## Calculated band gaps of crystals that contain sulfur

For 6 crystals that contain sulfur, CP2K 2026.2 calculations at the PBE level give the band gaps shown below. Structural relaxation used a different method, PBEsol. Mean atomic mass comes from the formula, not from the calculations.

```
crystal,mean atomic mass (u),band gap (eV)
NaS (P6_3/mmc),28,1.222
In4TeSeS2 (Fmm2),91,0.000
Hg2SeS (Cm),128,0.000
Sr2CrHgS4 (P4/mmm),70,0.568
RuPbSO3 (Amm2),65,0.000
NaLiS2 (P-6m2),24,1.145
```

As mean atomic mass rises, band gap mostly falls. Compare NaS with NaLiS2. With 28 u, NaS has the higher mean atomic mass (against 24 u), yet its band gap of 1.222 eV is larger than the 1.145 eV of NaLiS2.